For 6 crystals of space group P-3m1 that contain oxygen, the density, elastic constant C44 and effective electron mass were calculated with PBE using CP2K, and the results are collected in the table below.

```
crystal    density (g/cm³)  C44 (GPa)  electron mass (mₑ)
LuGa2InO6            7.109      94.36                 0.2
ScGa2InO6            5.575      93.93                 0.3
Lu2O3               10.140      79.98                 0.4
ScGaCu2O4            5.144      25.72                 0.5
ScInCu2O4            5.287      18.54                 0.5
La2O3                6.422      57.23                 0.9
```

There is a general tendency for the elastic constant C44 to fall as the effective electron mass rises: a larger effective electron mass mostly goes with a lower elastic constant C44. The trend does not hold everywhere. Compare La2O3 and ScInCu2O4, with an effective electron mass of 0.9 mₑ and 0.5 mₑ respectively. Although La2O3 has the larger effective electron mass, its elastic constant C44 of 57.23 GPa is higher than the 18.54 GPa found for ScInCu2O4.